## The work function and mean nearest-neighbour distance of films that contain zinc

The table below lists the work function and mean nearest-neighbour distance of 13 films that contain zinc. I calculated all values with PBEsol in the unnamed code.

```
crystal             crystal structure                     film  work function (eV)  mean nearest-neighbour distance (Å)
Nb5Zn6Cd9(111)                      –  12 Å, Zn at the surface               3.904                                2.836
SrZnAu5(100)                        –  11 Å, Au at the surface               4.584                                2.767
Ti2ZnSn(110)                     Pmmm                    7.1 Å               4.233                                2.756
BaZnGaPt(11-20)                   R3m                    4.4 Å               2.732                                2.664
SrZnGaPt(11-20)                   R3m                    8.7 Å               3.566                                2.646
Zn2Ag(10-10)                 P6_3/mmc                   13.1 Å               4.424                                2.573
ZnGaCuIr(100)                   I-4m2                    7.6 Å               4.561                                2.519
Mn2ZnS3(001)                     Immm                   21.4 Å               4.260                                2.435
Ca5Zn4Co6Si10(100)                  –  10 Å, Zn at the surface               4.190                                2.428
MgZnCuP2(11-20)                     –   8 Å, Cu at the surface               4.898                                2.357
ZnAlIr4B4(110)                   C2/m                    8.5 Å               4.903                                2.158
Zn2Sn2SeO5(001)                     –  12 Å, Se at the surface               4.711                                2.029
Mg3Zn2O5(100)                       –  13 Å, Zn at the surface               5.118                                2.007
```

On the whole, the work function is smaller where the mean nearest-neighbour distance is larger, though not in every case. The tendency does not hold for SrZnAu5(100) and Ca5Zn4Co6Si10(100). The mean nearest-neighbour distance of SrZnAu5(100) is 2.767 Å and that of Ca5Zn4Co6Si10(100) is 2.428 Å, but the work function of SrZnAu5(100), 4.584 eV, is larger than the 4.190 eV of Ca5Zn4Co6Si10(100).

I find the largest work function for Mg3Zn2O5(100), 5.118 eV, and the smallest for BaZnGaPt(11-20), 2.732 eV. If I take the 3 crystals that contain gallium, their work functions average 3.620 eV. For the rest of the table the average is 4.522 eV.